We calculate the volume per atom and density of 10 crystals of space group Immm that contain silicon with PBEsol, using VASP, and collect the results in the table below.

```json
[
  {"crystal": "Hf3SiO8", "volume per atom (Å³)": 11.169, "density (g/cm³)": 8.568},
  {"crystal": "Zr3Hf2Si2N3", "volume per atom (Å³)": 14.560, "density (g/cm³)": 8.312},
  {"crystal": "NiIr2Si6", "volume per atom (Å³)": 14.493, "density (g/cm³)": 7.786},
  {"crystal": "WMo3Si8", "volume per atom (Å³)": 13.311, "density (g/cm³)": 7.239},
  {"crystal": "WSi3O8", "volume per atom (Å³)": 8.771, "density (g/cm³)": 6.249},
  {"crystal": "CoRu2Si6", "volume per atom (Å³)": 13.776, "density (g/cm³)": 5.753},
  {"crystal": "Zr3SiO8", "volume per atom (Å³)": 11.441, "density (g/cm³)": 5.198},
  {"crystal": "Co3Ni2Si10", "volume per atom (Å³)": 12.607, "density (g/cm³)": 5.049},
  {"crystal": "Ti3SiO8", "volume per atom (Å³)": 9.709, "density (g/cm³)": 4.271},
  {"crystal": "Al3Si2", "volume per atom (Å³)": 15.231, "density (g/cm³)": 2.990}
]
```

Comparing the density with the volume per atom, we see no consistent pattern. Density in g/cm³ is 1.6605 times the ratio of mean atomic mass, in u, to volume per atom, in Å³. Al3Si2 gives the largest volume per atom, 15.231 Å³. At the other end, WSi3O8 gives 8.771 Å³. The 4 crystals that contain oxygen have a mean volume per atom of 10.273 Å³, and the others have one of 13.996 Å³. Going down the group in the series Ti3SiO8 9.709 Å³, Zr3SiO8 11.441 Å³, Hf3SiO8 11.169 Å³, we see no steady trend in the volume per atom.